This table lists the effective electron mass, effective hole mass and minimum direct gap of 11 crystals of space group P3m1 that contain selenium, which I calculated with mBJ in VASP. Before these calculations, the crystal structures were relaxed with PBE.

```
crystal	electron mass (mₑ)	hole mass (mₑ)	minimum direct gap (eV)
Zn6Hg2SeS7	0.3	0.8	1.958
HgPbSe2	0.2	0.7	1.206
Mg2Zn4Se5S	0.2	0.6	2.901
MgZnSe2	0.2	0.6	2.991
ZnPbTeSe	0.4	0.6	2.211
BeCd2SeS2	0.3	0.5	2.105
Zn2Cd5HgSe8	0.2	0.5	1.282
Zn2TeSe	0.2	0.4	1.712
Cd4Hg2Se5S	0.1	0.4	0.920
ZnHgSe2	0.1	0.3	0.919
ZnHgTeSe	0.1	0.2	0.662
```

Of all the crystals here, MgZnSe2 has the largest minimum direct gap (2.991 eV) and ZnHgTeSe the smallest minimum direct gap (0.662 eV). Most crystals with a larger minimum direct gap also come out with a larger effective electron mass. Against this tendency, the effective electron mass of MgZnSe2 (0.2 mₑ) is smaller than that of Zn6Hg2SeS7 (0.3 mₑ), although MgZnSe2 has a larger minimum direct gap (2.991 eV against 1.958 eV). I see the same kind of exception for Mg2Zn4Se5S and BeCd2SeS2. With 2.901 eV, Mg2Zn4Se5S has a larger minimum direct gap than BeCd2SeS2 with 2.105 eV, but its effective electron mass of 0.2 mₑ is smaller than the 0.3 mₑ of BeCd2SeS2. The 6 crystals that contain mercury have a mean minimum direct gap of 1.158 eV, the others one of 2.384 eV.